The table below lists the effective electron mass, minimum direct gap and effective hole mass I have calculated so far for 7 crystals that contain selenium, using optB88-vdW in CP2K. Before these calculations, the structures had been relaxed with r2SCAN+D3(BJ). Unlike the other columns, the mean atomic mass needs no calculation beyond the formula.

| crystal | electron mass (mₑ) | minimum direct gap (eV) | mean atomic mass (u) | hole mass (mₑ) |
|---|---|---|---|---|
| InSe (P-6m2) | 0.070 | 0.315 | 96.9 | 0.112 |
| Ga3InSe4 (Cm) | 0.101 | 0.625 | 80.0 | 0.197 |
| HfSn2SeS5 (P3m1) | 0.492 | 1.271 | 72.8 | 0.544 |
| W3Se2S4 (Cm) | 0.580 | 1.418 | 93.1 | 0.732 |
| InSe (R3m) | 0.070 | 0.321 | 96.9 | 0.114 |
| W2TeSe2S (Cm) | 0.516 | 1.234 | 114.2 | 0.934 |
| WMo3Se2S6 (Imm2) | 0.644 | 1.054 | 68.5 | 0.793 |

The effective hole mass ranges from 0.112 mₑ for InSe (P-6m2) to 0.934 mₑ for W2TeSe2S. Broadly, a crystal with a larger effective electron mass also has a larger effective hole mass in these results. I note an exception in W3Se2S4 compared with W2TeSe2S: its effective electron mass is larger (0.580 mₑ versus 0.516 mₑ), while its effective hole mass is smaller (0.732 mₑ versus 0.934 mₑ).

Whether all of these crystals can actually be made is not shown by calculations like these, and some of them exist only on paper.